# Crystals that contain lead: bulk modulus and transverse speed of sound

The table below gives the bulk modulus and transverse speed of sound of 12 crystals that contain lead. All values were obtained from PET-OMat-S calculations carried out in UPET.

```
crystal                    bulk modulus (GPa)  transverse speed of sound (km/s)
Cs4CdPb3Br12 (Im-3m)                    20.08                              1.33
GePb6C (Cm)                             30.65                              0.95
Hg3PbTe4 (Pm-3m)                        41.69                              1.26
SnPb2SeS2 (I4/mmm)                      48.69                              1.84
Si3Ge5Pb2 (Cm)                          52.33                              2.33
SnPb3C2 (C222_1)                        53.58                              1.68
Co2SnPb3 (Fmm2)                         63.04                              1.60
HfTiPb2N4 (Cm)                          76.06                              2.01
Th3Co3SnPb2 (Amm2)                     100.95                              1.88
Fe3Ge2Pb (P6/mmm)                      111.27                              2.62
SnPbO3 (cubic perovskite)              144.15                              2.99
HfPbO3 (cubic perovskite)              166.07                              2.95
```

SnPbO3 shows the highest transverse speed of sound (2.99 km/s) and GePb6C the lowest (0.95 km/s). In general, the bulk modulus tends to be higher where the transverse speed of sound is higher. This tendency is not without exceptions. SnPb2SeS2 has a higher transverse speed of sound than Co2SnPb3 (1.84 km/s against 1.60 km/s), yet its bulk modulus is lower (48.69 GPa against 63.04 GPa).